# Band gaps of crystals that contain arsenic

For 13 crystals that contain arsenic, the band gaps are given in the following table. The values were obtained from calculations with MS2 in VASP. The structures were not relaxed in these calculations. They had already been relaxed with PBE. It should be kept in mind that the mean atomic mass follows from the formula and is not a result of the calculations.

```
crystal,mean atomic mass (u),band gap (eV)
LiAsO2 (R-3m),28,1.054
MnAs2O6 (P-31m),33,0.730
CdAs2O6 (P-31m),40,2.193
Al4As3P (Pmm2),45,1.701
Ga2AsP (P2_1/m),61,0.752
AlInAsP (R3m),62,1.038
GaInAsP (Pm),73,0.247
CaInAs (P-62m),77,0.000
Ga2In2SbAs3 (Pm),89,0.000
BaPd2AsP (P4mm),91,0.000
TaNbAsP (Imm2),95,0.000
TaMo3As4 (P-6m2),96,0.000
TaNbSbAs (Imm2),118,0.000
```

In general, the band gap tends to be smaller where the mean atomic mass is higher. This is a tendency, not a strict rule. An exception to this tendency is formed by CdAs2O6 and LiAsO2. The mean atomic mass of CdAs2O6 is higher (40 u against 28 u), yet its band gap (2.193 eV) is larger than that of LiAsO2 (1.054 eV).